The table lists density of states near the Fermi level and work function for 13 films with (10-10) faces. All values were calculated with PBE in CP2K 2026.2. The structures used here had earlier been relaxed with PBEsol.

\begin{tabular}{lrrrr}
\hline
crystal & crystal structure & film & DOS within 0.2 eV of the Fermi level (states/eV per atom) & work function (eV) \\
\hline
LiC6(10-10) & P6/mmm & 3.7 Å & 0.19 & 6.3 \\
Pd(10-10) & hcp & 14.1 Å & 2.18 & 5.1 \\
CrSb(10-10) & NiAs type & 10.3 Å & 0.43 & 4.8 \\
NiRu(10-10) & R-3m & 6.0 Å & 1.71 & 4.8 \\
MnSe(10-10) & NiAs type & 6.5 Å & 0.55 & 4.7 \\
AlCu(10-10) & – & 7 Å, Cu at the surface & 0.28 & 4.3 \\
TiMoN2(10-10) & P-3m1 & 9.8 Å & 0.44 & 4.2 \\
NiBi(10-10) & NiAs type & 10.7 Å & 0.68 & 4.1 \\
Zr2HfN3(10-10) & – & 8 Å, Hf at the surface & 0.38 & 3.6 \\
NbN(10-10) & NiAs type & 5.1 Å & 0.75 & 3.4 \\
YMg2(10-10) & P6\_3/mmc & 10.4 Å & 1.03 & 3.4 \\
Hf2CN(10-10) & P-3m1 & 8.2 Å & 0.58 & 3.3 \\
TiN(10-10) & NiAs type & 10.1 Å & 0.42 & 3.1 \\
\hline
\end{tabular}

Of all entries, Pd(10-10) has the highest density of states near the Fermi level (2.18 states/eV per atom) and LiC6(10-10) the lowest (0.19 states/eV per atom). The work function and the density of states near the Fermi level of these crystals vary independently, as far as the table shows.